The maximum gap near the Fermi level and outward shift of the neighbours given here for 14 point defects in crystals that contain zinc are computed values. They come from PBEsol calculations carried out with the unnamed plane-wave code.

```
crystal      crystal structure                                                                                       defect  max. gap near the Fermi level (eV)  mean outward shift of neighbours (Å)
ScZnAlO4                   R3m  O vacancy (next to 1 Al and 3 Zn), −3% biaxial strain in the (0001) plane, cell of 27 atoms                                 2.7                                −0.135
Mg2ZnO3                 P2_1/m                                          O vacancy (next to 3 Mg and 3 Zn), cell of 23 atoms                                 2.2                                −0.049
MgZnO2                    P3m1                                                          Mg-on-Zn antisite, cell of 36 atoms                                 1.9                                −0.005
MgZnSn2O6                   R3                                            Zn-on-Sn antisite (site 2 of 2), cell of 40 atoms                                 1.7                                −0.005
ZnS                     P6_3mc                                                    S vacancy (site 1 of 2), cell of 31 atoms                                 1.7                                −0.214
Ti2ZnCdO6                   R3                                                    O vacancy (3-fold site), cell of 39 atoms                                 1.4                                −0.075
Mg2Zn3CdO6                  R3                                                                 Zn vacancy, cell of 23 atoms                                 1.4                                 0.474
Zn4SeS3                   P3m1                                                    S vacancy (site 3 of 3), cell of 31 atoms                                 1.1                                −0.238
InGaZnO4                   R3m                                                          In-on-Ga antisite, cell of 28 atoms                                 1.1                                 0.127
Zn2Cd3Se2S3                R3m                                         Se vacancy (next to 3 Cd and 1 Zn), cell of 29 atoms                                 1.1                                −0.373
ZnCd5S6                   P3m1                                                    S vacancy (site 4 of 6), cell of 47 atoms                                 0.9                                −0.037
Zn6TeSeS4                 P3m1                                            Te-on-Zn antisite (site 4 of 6), cell of 36 atoms                                 0.4                                 0.340
ZnCdHgTe3                 P3m1                       Zn vacancy, −2.4% biaxial strain in the (0001) plane, cell of 23 atoms                                 0.3                                −0.189
Mg2ZnCdO4               P4/mmm                                                          Cd-on-Zn antisite, cell of 32 atoms                                 0.3                                 0.109
```

Of the crystals listed, 6 contain cadmium. These have a mean maximum gap near the Fermi level of 0.9 eV, compared with 1.6 eV for the remainder. The data give no sign of a systematic connection between outward shift of the neighbours and maximum gap near the Fermi level.